Data brief: effective hole mass and band gap of crystals that contain indium

Each row is one of 6 crystals that contain indium. The columns give effective hole mass and band gap. Every value was calculated with PBE, using Quantum ESPRESSO. The structures were relaxed beforehand with LDA.

```
crystal    structure  hole mass (mₑ)  band gap (eV)
AlGaIn2O6         R3             1.9           2.43
LuGaIn2O6         R3             2.4           2.43
GaIn2BiO6         R3             2.0           1.78
InAlN2          P3m1             0.4           1.04
Sc2AlInN4       Pmmm             0.4           0.85
InCdS2Cl        P2/m             0.9           0.79
```

The trend is positive. A larger effective hole mass usually comes with a larger band gap. InCdS2Cl goes against this trend. Its effective hole mass is larger than that of InAlN2, 0.9 mₑ against 0.4 mₑ. Yet its band gap is smaller, 0.79 eV against 1.04 eV. Of the crystals listed, 3 contain oxygen. On average, their band gap is 2.21 eV. For the others it is 0.89 eV. PBE band gaps usually come out smaller than measured ones. The results do not establish that every crystal can be made. Some exist only on paper.